Crystals that contain nitrogen compared by densities of states near the Fermi level

The following values of the densities of states near the Fermi level refer to 18 crystals that contain nitrogen and were obtained from LDA calculations performed with SIESTA. Relaxation of the crystal structures had been carried out beforehand with PBEsol. The mean atomic mass in the table is not a result of the calculations but follows directly from the chemical formula.

```
crystal            DOS within 0.2 eV of the Fermi level (states/eV per atom)  mean atomic mass (u)
Sc4TiPN4 (Cm)                                                           0.20                  31.5
CrN (NiAs type)                                                         0.70                  33.0
Hf2N (rutile)                                                           0.42                 123.7
In3AsN2 (Imm2)                                                          0.09                  74.6
Zr2MoN3 (P-3m1)                                                         0.49                  53.4
Ti4In2CN (P-3m1)                                                        0.40                  55.9
HfMoN2 (Pnnm)                                                           0.42                  75.6
Ga3AsN2 (Imm2)                                                          0.05                  52.0
Zr2Hf2CN3 (P-3m1)                                                       0.27                  74.2
ZrWN (P4/nmm)                                                           0.87                  96.4
HfTi2C2N (I4mm)                                                         0.26                  52.0
Sc2Nb2CN3 (R-3m)                                                        0.33                  41.2
ZrTiN (Pmn2_1)                                                          0.53                  51.0
GaBSbN (P3m1)                                                           0.13                  54.1
Ru4N3 (I4/mmm)                                                          1.07                  63.8
GaInSbN (P3m1)                                                          0.21                  80.1
Zr4HfCN4 (Imm2)                                                         0.31                  61.1
TiCrN2 (P4/mmm)                                                         0.49                  32.0
```

Comparing the density of states near the Fermi level with the mean atomic mass across the table reveals no evident trend. Among the crystals listed, Ru4N3 has the highest density of states near the Fermi level, at 1.07 states/eV per atom, and Ga3AsN2 the lowest, at 0.05 states/eV per atom. Of the crystals listed, 3 contain gallium. Their density of states near the Fermi level averages 0.13 states/eV per atom, while the remaining crystals average 0.46 states/eV per atom.